### Computed minimum direct gap and volume per atom across crystals that contain bromine

The table lists the minimum direct gap and volume per atom of 8 crystals that contain bromine, calculated with PBE+D3(BJ) in CP2K 2026.2. Unlike the other columns, the mean atomic mass follows directly from the formula.

| crystal | structure | mean atomic mass (u) | minimum direct gap (eV) | volume per atom (Å³) |
|---|---|---|---|---|
| Na2BrCl | P4/mmm | 40.3 | 4.6 | 24.169 |
| Mg4GeBr4 | P-43m | 54.4 | 0.7 | 29.167 |
| SrBrF | P4/nmm | 62.2 | 5.1 | 22.027 |
| Rb3Na2Br5 | I4/mmm | 70.2 | 3.7 | 36.001 |
| PbBrF | P4/nmm | 102.0 | 2.6 | 22.574 |
| BiSBr | Pnma | 107.0 | 1.9 | 27.067 |
| CsPbBr3 | cubic perovskite | 116.0 | 1.5 | 41.747 |
| AuBr | I4_1/amd | 138.4 | 1.7 | 27.995 |

At 5.1 eV, the minimum direct gap of SrBrF is the largest in the set. That of Mg4GeBr4, 0.7 eV, is the smallest. Crystals with a larger minimum direct gap tend to have a smaller volume per atom. The tendency does not hold for Rb3Na2Br5 and BiSBr. Although Rb3Na2Br5 has the larger minimum direct gap, 3.7 eV compared with 1.9 eV, its volume per atom of 36.001 Å³ is larger than the 27.067 Å³ of BiSBr.